What follows is a table of electronic permittivity and extinction coefficient at 589 nm for 9 crystals of space group P4/mmm that contain oxygen, computed with PBEsol in VASP 6.6.1.

```
crystal,electronic relative permittivity,extinction coefficient at 589 nm
Ba2ZrHfO6,4.8,0.000
LaYAl2O6,4.8,0.000
SrCaZr2O6,4.7,0.000
Sr2ZrSnO6,4.4,0.000
Ca2ZrTiO6,5.4,0.001
SrCaSn2O6,4.2,0.001
ZrTiPb2O6,7.7,0.009
TaAlPb2O6,6.7,0.019
Ba2ZrTiO6,5.7,0.043
```

The electronic permittivity is highest for ZrTiPb2O6 (7.7) and lowest for SrCaSn2O6 (4.2). As a rough guide, the crystals whose electronic permittivity is higher are mostly also the ones whose extinction coefficient at 589 nm is higher. Compare Ba2ZrHfO6 with SrCaSn2O6: the electronic permittivity is 4.8 for Ba2ZrHfO6 and 4.2 for SrCaSn2O6, so Ba2ZrHfO6 has the higher electronic permittivity. Even so, its extinction coefficient at 589 nm of 0.000 is lower than the 0.001 of SrCaSn2O6. Likewise, ZrTiPb2O6 has a higher electronic permittivity than Ba2ZrTiO6 (7.7 and 5.7), but the extinction coefficient at 589 nm of ZrTiPb2O6 is lower than that of Ba2ZrTiO6, with 0.009 against 0.043. Averaged over the 3 crystals that contain strontium, the electronic permittivity is 4.4. For the remaining crystals the mean is 5.8.